**Net spin moment per atom and surface energy in films with (11-20) faces, computed values**

Each row is one of 12 films with (11-20) faces. The columns give the net spin moment per atom and surface energy. These are calculated values (PBEsol, GPAW).

```
crystal,crystal structure,film,net moment per atom (μB),surface energy (J/m²)
CoRh(11-20),R-3m,3.9 Å,1.26,2.65
TiN(11-20),WC type,10.1 Å,0.01,2.57
Mn2Co2SiGe(11-20),P-6m2,7.9 Å,1.03,2.15
FeSe(11-20),NiAs type,7.4 Å,0.52,1.40
FeTe(11-20),NiAs type,8.0 Å,0.76,0.96
VSe(11-20),NiAs type,7.3 Å,1.03,0.82
MnAsO3(11-20),R3m,8.2 Å,0.80,0.75
Mn2BiAs(11-20),P-6m2,3.8 Å,1.48,0.70
CrTe(11-20),NiAs type,10.1 Å,1.72,0.68
NaCrS2(11-20),P-3m1,3.5 Å,0.75,0.60
CrCdSe2(11-20),R3m,4.2 Å,1.00,0.32
MnHgTeSe(11-20),P3m1,8.8 Å,1.25,0.25
```

Plot surface energy against net spin moment per atom for these crystals. The points show no clear pattern. For CoRh(11-20) and MnHgTeSe(11-20), the net spin moment per atom is close: 1.26 μB versus 1.25 μB. The surface energy is not close: 2.65 J/m² versus 0.25 J/m².